Calculated density of states near the Fermi level and maximum shift of a host atom for point defects in crystals that contain silicon

For 10 point defects in crystals that contain silicon we calculated density of states near the Fermi level and maximum shift of a host atom with PBE, using GPAW, and collected the results in the table.

| crystal | crystal structure | defect | DOS within 0.4 eV of the Fermi level (states/eV per atom) | max. shift of a host atom (Å) |
|---|---|---|---|---|
| MoSiC2 | P6_3mc | C interstitial, cell of 33 atoms | 0.469 | 0.153 |
| Al2Si | CdI2 type | Al-on-Si antisite, cell of 27 atoms | 0.417 | 0.058 |
| W3MoSi8 | Pmmm | Si vacancy (next to 2 Mo, 5 Si and 3 W), cell of 23 atoms | 0.372 | 0.124 |
| SiAs2 | Pa-3 | Si vacancy, cell of 23 atoms | 0.368 | 0.124 |
| Si2Ge3Sn | P3m1 | Si vacancy (next to 1 Ge and 3 Si), cell of 23 atoms | 0.224 | 1.957 |
| Si3Ge3SnC | R3m | Ge vacancy (site 1 of 3), cell of 31 atoms | 0.188 | 0.217 |
| WSi2 | I4/mmm | F interstitial, cell of 28 atoms | 0.187 | 0.369 |
| Si2GeC | Cm | C vacancy, +2% biaxial strain in the (10-10) plane, cell of 31 atoms | 0.172 | 1.605 |
| Si3C | Fmm2 | Si vacancy (next to 1 C), cell of 31 atoms | 0.171 | 0.443 |
| Si5GeC4 | Cm | C vacancy (site 1 of 4), cell of 29 atoms | 0.132 | 0.340 |

Crystals with a larger maximum shift of a host atom mostly have a lower density of states near the Fermi level. The Si vacancy in Si2Ge3Sn and the C vacancy in Si5GeC4 go against this. The maximum shift of a host atom is 1.957 Å for the Si vacancy in Si2Ge3Sn and 0.340 Å for the C vacancy in Si5GeC4, while the density of states near the Fermi level is 0.224 states/eV per atom for the Si vacancy in Si2Ge3Sn and 0.132 states/eV per atom for the C vacancy in Si5GeC4, so the Si vacancy in Si2Ge3Sn has the higher density of states near the Fermi level despite its larger maximum shift of a host atom. The 4 crystals that contain germanium have a mean density of states near the Fermi level of 0.179 states/eV per atom. The others average 0.331 states/eV per atom.